**Crystals of space group C2/m and their mean nearest-neighbour distance, density and formation energy**

We calculated the mean nearest-neighbour distance, density and formation energy of 7 crystals of space group C2/m. The method was PBE. The calculations ran in VASP. The mean atomic mass was not calculated. It is taken from the formula.

```json
[
  {"crystal": "Nb3AlCo8", "mean nearest-neighbour distance (Å)": 2.481, "density (g/cm³)": 8.7, "formation energy (eV/atom)": -0.251, "mean atomic mass (u)": 64.76},
  {"crystal": "Y4NbBi2SbSe14", "mean nearest-neighbour distance (Å)": 2.745, "density (g/cm³)": 5.5, "formation energy (eV/atom)": -0.877, "mean atomic mass (u)": 95.17},
  {"crystal": "Sc2GaN3", "mean nearest-neighbour distance (Å)": 2.208, "density (g/cm³)": 5.1, "formation energy (eV/atom)": -1.223, "mean atomic mass (u)": 33.61},
  {"crystal": "Sc2AlN3", "mean nearest-neighbour distance (Å)": 2.118, "density (g/cm³)": 4.2, "formation energy (eV/atom)": -1.585, "mean atomic mass (u)": 26.49},
  {"crystal": "Mg4SiSnO8", "mean nearest-neighbour distance (Å)": 1.914, "density (g/cm³)": 4.0, "formation energy (eV/atom)": -2.462, "mean atomic mass (u)": 26.57},
  {"crystal": "Y2Si2O7", "mean nearest-neighbour distance (Å)": 1.756, "density (g/cm³)": 3.9, "formation energy (eV/atom)": -3.255, "mean atomic mass (u)": 31.45},
  {"crystal": "Sc2BN3", "mean nearest-neighbour distance (Å)": 1.772, "density (g/cm³)": 3.7, "formation energy (eV/atom)": -1.071, "mean atomic mass (u)": 23.79}
]
```

The mean nearest-neighbour distance ranges from 1.756 Å for Y2Si2O7 to 2.745 Å for Y4NbBi2SbSe14. Crystals with a larger mean nearest-neighbour distance mostly have a higher density as well. The tendency does not hold for Y4NbBi2SbSe14 and Nb3AlCo8. The mean nearest-neighbour distance of Y4NbBi2SbSe14 is 2.745 Å, that of Nb3AlCo8 is 2.481 Å. The density of Y4NbBi2SbSe14 is 5.5 g/cm³, that of Nb3AlCo8 is 8.7 g/cm³, so it is lower for Y4NbBi2SbSe14. The mean nearest-neighbour distance rises steadily in the series Sc2BN3 1.772 Å, Sc2AlN3 2.118 Å, Sc2GaN3 2.208 Å. Here one element is replaced by heavier members of its group.